## Computed values for crystals of space group R3c: density, maximum zone-centre phonon frequency without LO shift and minimum optical phonon frequency

Calculations with MACE-MPA-0+D3(BJ) in MACE 0.3.16 give the density, maximum zone-centre phonon frequency without LO shift and minimum optical phonon frequency of the 10 crystals of space group R3c listed in the table below.

| crystal | density (g/cm³) | max. phonon at Γ, no LO shift (cm⁻¹) | min. optical phonon at Γ (cm⁻¹) |
|---|---|---|---|
| NaNbSe3 | 4.889 | 255.42 | 29 |
| NaTaSe3 | 6.195 | 265.20 | -34 |
| NbCuS3 | 4.718 | 392.01 | 19 |
| NaNbS3 | 3.304 | 444.75 | 56 |
| NaTaS3 | 4.759 | 476.08 | 47 |
| GaInO3 | 6.886 | 623.67 | 130 |
| ScBiO3 | 7.240 | 639.00 | 78 |
| ZrZnO3 | 5.675 | 713.63 | 77 |
| HfZnO3 | 8.279 | 746.59 | 41 |
| NaNbO3 | 4.441 | 902.39 | 100 |

For the crystals at hand, the maximum zone-centre phonon frequency without LO shift does not follow the density in any recognisable way. Along the series NaNbO3 4.441 g/cm³, NaNbS3 3.304 g/cm³, NaNbSe3 4.889 g/cm³, in which a single element moves down its group, the density does not change monotonically.

Of all the crystals in the table, HfZnO3 has the highest density, 8.279 g/cm³, and NaNbS3 the lowest, 3.304 g/cm³. It is useful to split the table. The 4 crystals that contain niobium average 4.338 g/cm³ in density, while the others average 6.506 g/cm³. A minus sign in front of a phonon frequency in this table marks it as imaginary, and an imaginary frequency shows that this form of the structure is not stable.